**Overview of band gap, ionisation energy and electron affinity for films with (11-20) faces**

I've put the band gap, ionisation energy and electron affinity of 7 films with (11-20) faces into the table below. The figures come from HSEsol calculations run in VASP 6.6.1. I should mention that the crystal structures were relaxed beforehand with r2SCAN, not with the method used here.

| crystal | crystal structure | film | band gap (eV) | ionisation energy (eV) | electron affinity (eV) |
|---|---|---|---|---|---|
| Al3As2P(11-20) | P3m1 | 6.0 Å | 0.997 | 5.913 | 4.92 |
| InN(11-20) | wurtzite | 5.4 Å | 1.185 | 5.893 | 4.71 |
| MgCdSe2(11-20) | R-3m | 7.9 Å | 1.355 | 5.656 | 4.30 |
| Cd2HgTeS2(11-20) | P3m1 | 8.6 Å | 1.933 | 6.144 | 4.21 |
| ZnHgTeSe(11-20) | R3m | 6.5 Å | 1.740 | 5.896 | 4.16 |
| AlGa4P5(11-20) | R3m | 7.7 Å | 1.904 | 5.927 | 4.02 |
| Si5Sn(11-20) | P3m1 | 4.0 Å, H-capped | 2.732 | 5.540 | 2.81 |

Broadly, the larger the electron affinity, the smaller the band gap, though the rule is not strict. There are exceptions, such as Cd2HgTeS2(11-20) compared with ZnHgTeSe(11-20). The electron affinity is larger for Cd2HgTeS2(11-20), at 4.21 eV rather than 4.16 eV, and yet the band gap is larger, at 1.933 eV rather than 1.740 eV.